Here we look at 16 crystals of space group Pm that contain carbon. Their lattice parameter b, density and volume per atom were calculated with PET-OMAD-S in UPET 0.3.1 and are given in the table. The mean atomic mass in the table is not a result of the calculations. It follows directly from the formula.

| crystal | b (Å) | mean atomic mass (u) | density (g/cm³) | volume per atom (Å³) |
|---|---|---|---|---|
| Si12GeC3 | 3.52 | 27.86 | 2.88 | 16.045 |
| Si7SnC8 | 3.14 | 25.71 | 3.89 | 10.988 |
| Si5Ge3C4 | 2.93 | 33.86 | 4.19 | 13.409 |
| ZrSi5Ge3C3 | 3.03 | 40.46 | 4.39 | 15.316 |
| ZrSiC2 | 3.28 | 35.83 | 4.79 | 12.412 |
| Ge5Sn2C | 4.03 | 76.57 | 5.62 | 22.642 |
| Ge3Sn4C | 4.06 | 88.09 | 5.84 | 25.030 |
| Sn3C | 3.45 | 92.04 | 6.26 | 24.432 |
| SiSnPbC | 3.92 | 91.50 | 6.83 | 22.231 |
| HfSiC2 | 3.27 | 57.65 | 7.88 | 12.142 |
| Zr5Hf3C2N6 | 3.23 | 68.73 | 9.62 | 11.859 |
| Zr3Hf3C2N2 | 3.26 | 86.12 | 9.93 | 14.394 |
| Ta3Nb3C4N2 | 2.92 | 74.80 | 10.58 | 11.746 |
| Hf4Ti2C3N3 | 3.16 | 73.98 | 11.04 | 11.131 |
| ZrHf3CN3 | 3.16 | 85.09 | 12.09 | 11.688 |
| TaNbW2C2N2 | 2.84 | 86.70 | 13.72 | 10.496 |

The lattice parameter b spans from 2.84 Å for TaNbW2C2N2 to 4.06 Å for Ge3Sn4C. On the whole, the lattice parameter b goes up with the volume per atom: where the volume per atom is larger, the lattice parameter b tends to be larger too. The tendency does not hold everywhere. Compare ZrSi5Ge3C3 and HfSiC2: the volume per atom is 15.316 Å³ for ZrSi5Ge3C3 and 12.142 Å³ for HfSiC2, while the lattice parameter b is 3.03 Å for ZrSi5Ge3C3 and 3.27 Å for HfSiC2, so the lattice parameter b of ZrSi5Ge3C3 is smaller. Taking only the 5 crystals that contain tin, we get a mean lattice parameter b of 3.72 Å. The other crystals give 3.15 Å.